Table of density and volume per atom for crystals of space group R3m that contain selenium

The table lists the density and volume per atom of 12 crystals of space group R3m that contain selenium, calculated with LDA in GPAW 26.7.0. The mean atomic mass column was determined from the composition alone and did not depend on the calculations.

| crystal | mean atomic mass (u) | density (g/cm³) | volume per atom (Å³) |
|---|---|---|---|
| Zn2TeSe | 84 | 5.8 | 24.066 |
| BiSbTe2Se | 133 | 7.4 | 29.689 |
| VCu3SeS3 | 52 | 4.7 | 18.587 |
| GaInSeS | 74 | 5.1 | 23.910 |
| LiAsSe2 | 60 | 5.0 | 20.050 |
| Pb2TeSe | 155 | 6.8 | 37.841 |
| CrAgTeSe | 92 | 7.1 | 21.444 |
| SnPbTeSe | 133 | 7.7 | 28.713 |
| Mg2TeSe | 64 | 3.7 | 28.577 |
| MgHgTeSe | 108 | 6.1 | 29.376 |
| In2TeSe | 109 | 5.9 | 30.471 |
| MgSnSeS | 64 | 4.9 | 21.551 |

Crystals with a higher density generally had a higher mean atomic mass, although the trend was not strict. Compared with In2TeSe, CrAgTeSe had a higher density (7.1 g/cm³ against 5.9 g/cm³) but a lower mean atomic mass (92 u against 109 u), contrary to the trend. Although the atoms of In2TeSe are heavier, it is the less dense of the two because they take up more room, with a volume per atom of 30.471 Å³ against 21.444 Å³ for CrAgTeSe.